Below are 9 films with (11-20) faces. For each, the ionisation energy, electron affinity and band gap are given. The values come from vdW-DF2 calculations in SIESTA 5.4.2. A relaxation with PBEsol preceded these calculations.

\begin{tabular}{lrrrrr}
\hline
crystal & crystal structure & film & ionisation energy (eV) & electron affinity (eV) & band gap (eV) \\
\hline
CsKBr2(11-20) & P-3m1 & 7.1 Å & 5.3 & 1.5 & 3.84 \\
Al2Ga2InP5(11-20) & R3m & 5.9 Å & 5.6 & 4.9 & 0.70 \\
Mn2SeS(11-20) & P3m1 & 4.0 Å & 5.0 & 4.8 & 0.19 \\
CsNiCl3(11-20) & P6\_3/mmc & 10.6 Å & 5.3 & 4.8 & 0.50 \\
GaInN2(11-20) & P3m1 & 8.4 Å & 5.6 & 4.9 & 0.73 \\
ZnCd2HgO4(11-20) & P3m1 & 5.2 Å & 5.7 & 4.8 & 0.94 \\
AlGaInN3(11-20) & P3m1 & 8.1 Å & 5.5 & 4.5 & 0.97 \\
GaInSbAs(11-20) & R3m & 4.3 Å & 5.0 & 3.8 & 1.17 \\
Sc3C2F(11-20) & P-3m1 & 6.6 Å & 3.0 & 2.3 & 0.74 \\
\hline
\end{tabular}

A close band gap does not imply a close electron affinity. For GaInN2(11-20) the values are 0.73 eV and 4.9 eV. For Sc3C2F(11-20) they are 0.74 eV and 2.3 eV. There is a negative tendency. Where the band gap is larger, the electron affinity is mostly smaller. An exception: GaInN2(11-20) has a larger band gap than Mn2SeS(11-20) (0.73 eV against 0.19 eV). Its electron affinity is larger all the same (4.9 eV against 4.8 eV).